# Calculated minimum direct gap, electron affinity and ionisation energy of films with (110) faces that contain phosphorus

Values of minimum direct gap, electron affinity and ionisation energy for 11 films with (110) faces that contain phosphorus are given below. They were calculated with GPAW at the PBE0@PBE level. Structures were taken from an earlier relaxation with PBEsol.

| crystal | crystal structure | film | minimum direct gap (eV) | electron affinity (eV) | ionisation energy (eV) |
|---|---|---|---|---|---|
| In2PN(110) | – | 8 Å, N at the surface | 0.9 | 4.814 | 5.7 |
| AlP(110) | zinc blende | 17.4 Å | 2.9 | 4.083 | 6.5 |
| ZnSnP2(110) | I-42d | 8.0 Å | 2.5 | 3.964 | 6.0 |
| ZnGeP2(110) | I-42d | 3.8 Å | 2.8 | 3.791 | 6.5 |
| GaP(110) | zinc blende | 17.3 Å | 3.1 | 3.723 | 6.1 |
| Ga5As2P3(110) | – | 10 Å, As at the surface | 2.9 | 3.701 | 5.8 |
| In2AsP(110) | – | 9 Å, P at the surface | 2.1 | 3.691 | 5.8 |
| InP(110) | – | 8 Å, P at the surface | 2.6 | 3.325 | 6.0 |
| In2SbP(110) | – | 8 Å, Sb at the surface | 1.9 | 3.175 | 4.9 |
| AlGaInSb2P(110) | C222_1 | 17.2 Å | 1.9 | 3.120 | 5.0 |
| GaInP2(110) | Pmn2_1 | 10.7 Å | 2.5 | 2.976 | 5.4 |

For GaP(110) the minimum direct gap is 3.1 eV, the largest value here. For In2PN(110) it is 0.9 eV, the smallest value. In most cases, the crystal with the larger minimum direct gap also has the higher ionisation energy.

An exception: Ga5As2P3(110) has a larger minimum direct gap than ZnSnP2(110) (2.9 eV against 2.5 eV), yet its ionisation energy of 5.8 eV is lower than the 6.0 eV of ZnSnP2(110). Mean minimum direct gap: 2.0 eV for the 6 crystals that contain indium, 2.8 eV for the rest.